# Calculated minimum direct gaps of crystals that contain fluorine

For 14 crystals that contain fluorine, the following table gives the minimum direct gaps as calculated with HSE03 in VASP. A relaxation with r2SCAN provides the crystal structures used here. We take the mean atomic mass directly from the formula rather than from the calculations.

| crystal | structure | minimum direct gap (eV) | mean atomic mass (u) |
|---|---|---|---|
| Na3ScI4F2 | I4/mmm | 3.763 | 65.95 |
| CuBiF4 | R-3m | 2.486 | 58.09 |
| CsZnF3 | cubic perovskite | 6.397 | 51.06 |
| CsCaF3 | cubic perovskite | 8.944 | 46.00 |
| CuSbF4 | R-3m | 2.496 | 43.55 |
| CsMgF3 | cubic perovskite | 8.760 | 42.84 |
| CuAsF4 | R-3m | 1.854 | 35.74 |
| K2GeF6 | P-3m1 | 8.418 | 29.42 |
| CuPF4 | R-3m | 1.437 | 28.42 |
| K2TiF6 | P-3m1 | 6.711 | 26.67 |
| ScOF | P2_1/c | 6.200 | 26.65 |
| ScF3 | ReO3 type | 8.938 | 25.49 |
| KBe2BO3F2 | R-3c | 7.889 | 17.10 |
| ScH2F | P4/mmm | 3.430 | 16.49 |

CsCaF3 has the largest minimum direct gap in the table, 8.944 eV, and CuPF4 has the smallest, 1.437 eV. In this table, the mean atomic mass does not follow the minimum direct gap in any clear way.